**Table of density of states near the Fermi level and maximum shift of a host atom for point defects in crystals that contain indium**

The table lists the density of states near the Fermi level and maximum shift of a host atom of 17 point defects in crystals that contain indium, calculated with r2SCAN in the unnamed plane-wave code.

```
crystal,crystal structure,defect,DOS within 0.4 eV of the Fermi level (states/eV per atom),max. shift of a host atom (Å)
Nb15In,Pm-3m,"N interstitial, cell of 33 atoms",0.98,0.41
Sc3InO,Pm-3m,"In vacancy, cell of 34 atoms",0.70,0.03
Ga6InSb5As2,R3m,"Sb-on-As antisite (next to 1 Ga and 3 In), cell of 42 atoms",0.04,0.14
Ga2In2Sb3As,R3m,"Ga vacancy (next to 1 As and 3 Sb), cell of 31 atoms",0.25,0.26
Ac3In,P6_3/mmc,"In vacancy, cell of 23 atoms",1.19,0.14
Al3GaIn2As6,C2/m,"In vacancy, cell of 35 atoms",0.33,0.64
In2Ag3Au3,Pmm2,"Ag-on-Au antisite (next to 6 Ag and 6 Au), cell of 32 atoms",0.28,0.03
YIn5Co,P4/mmm,"In-on-Y antisite, cell of 28 atoms",0.44,0.09
GaIn2Sb3,P3m1,"In-on-Sb antisite (next to 4 In), cell of 24 atoms",0.19,0.06
InMo6As,Pm-3,"O interstitial, cell of 33 atoms",0.54,0.30
Al3In3Sb2AsP3,Pmm2,"In-on-Al antisite (next to 3 P and 1 Sb), cell of 48 atoms",0.02,0.16
MnInCu4,P6_3mc,"Cu-on-Mn antisite, cell of 36 atoms",0.32,0.08
ScInTe2,R3m,"H interstitial, cell of 29 atoms",0.11,0.30
LuInPd,P-62m,"Pd vacancy (next to 6 In and 3 Lu), cell of 26 atoms",0.53,0.31
Ga4In2Sb3P3,Pmm2,"Ga vacancy (next to 4 P), cell of 23 atoms",0.22,0.57
Ti2InN,P6_3/mmc,"In-on-Ti antisite, cell of 32 atoms",0.49,0.14
Hf2InN,P6_3/mmc,"Hf-on-In antisite, cell of 32 atoms",0.40,0.05
```

The In vacancy in Ac3In shows the highest density of states near the Fermi level in the table (1.19 states/eV per atom), while the In-on-Al antisite in Al3In3Sb2AsP3 shows the lowest density of states near the Fermi level (0.02 states/eV per atom). In these crystals, the maximum shift of a host atom and the density of states near the Fermi level do not appear to be related in any clear way.